# Calculated maximum gap near the Fermi level and maximum atomic spin moment of point defects in crystals that contain aluminium

Below, 7 point defects in crystals that contain aluminium are listed together with their maximum gap near the Fermi level and maximum atomic spin moment, which were obtained from HSE06+D3(BJ) calculations in VASP 6.6.1. The structures used here had been relaxed beforehand with r2SCAN.

| crystal | crystal structure | defect | max. gap near the Fermi level (eV) | max. spin moment of an atom (μB) |
|---|---|---|---|---|
| Al2Se3 | R3 | P-doped, cell of 40 atoms | 1.854 | 0.1 |
| Al2CdS4 | I-4 | Ge-doped, cell of 35 atoms | 2.225 | 0.2 |
| Al2B3N5 | R3m | Pb-doped, cell of 40 atoms | 1.440 | 0.3 |
| AlGa2P3 | Imm2 | Ga vacancy, cell of 29 atoms | 1.161 | 0.3 |
| Al2AsP | R3m | Al vacancy (next to 1 As and 3 P), cell of 27 atoms | 1.180 | 0.3 |
| Na7Al3O8 | P-1 | Al vacancy (site 3 of 3), cell of 35 atoms | 1.471 | 0.7 |
| Al2SiO5 | Pnma | Al vacancy (4-fold site), cell of 31 atoms | 4.052 | 0.7 |

The values show no evident connection between the maximum atomic spin moment and the maximum gap near the Fermi level. Of all entries, the Al vacancy in Al2SiO5 has the largest maximum gap near the Fermi level, at 4.052 eV, while the Ga vacancy in AlGa2P3 has the smallest, at 1.161 eV.